We calculated the maximum zone-centre phonon frequency without LO shift, shear modulus, density and Debye temperature of 15 crystals that contain oxygen with MACE-MPA-0 in MACE, and the results are listed below.

```
crystal                    max. phonon at Γ, no LO shift (cm⁻¹)  shear modulus (GPa)  density (g/cm³)  elastic Debye temperature (K)
Ti2N2O (I4/mmm)                                             698                   38              3.2                          477.3
Li2NbCr3O8 (R-3m)                                           622                   44              4.2                          485.7
MgCdCu2O4 (Pm)                                              500                   22              5.2                          294.5
BaSrZr2O6 (Pmm2)                                            746                   74              5.5                          489.9
TiSnO3 (cubic perovskite)                                   464                   79              5.8                          531.7
CdSn2O5 (Cmcm)                                              690                   35              6.1                          329.6
Sr3Ru2SnO9 (P4/mmm)                                         735                   69              6.2                          472.3
CdO (zinc blende)                                           309                   18              6.2                          221.2
TlCu7O4 (C2/m)                                              644                    8              6.6                          150.3
ZnCuO2 (P4/mmm)                                             379                   39              6.8                          375.7
Cs2TaNbO6 (Fm-3m)                                           735                  106              7.3                          517.1
LaRu2SbO6 (R3)                                              489                   35              7.4                          314.8
LuYTaNbO8 (P2)                                              773                   58              7.4                          400.4
Zr2Hf2SnO10 (R-3m)                                          605                   94              8.1                          508.9
NaLiIr2O4 (P2/m)                                            491                   42              9.1                          323.4
```

As a rule of thumb, the Debye temperature tends to be higher where the shear modulus is higher. There are exceptions. Not every crystal fits, though. Sr3Ru2SnO9 has a higher shear modulus than Li2NbCr3O8 (69 GPa against 44 GPa), yet a lower Debye temperature (472.3 K against 485.7 K).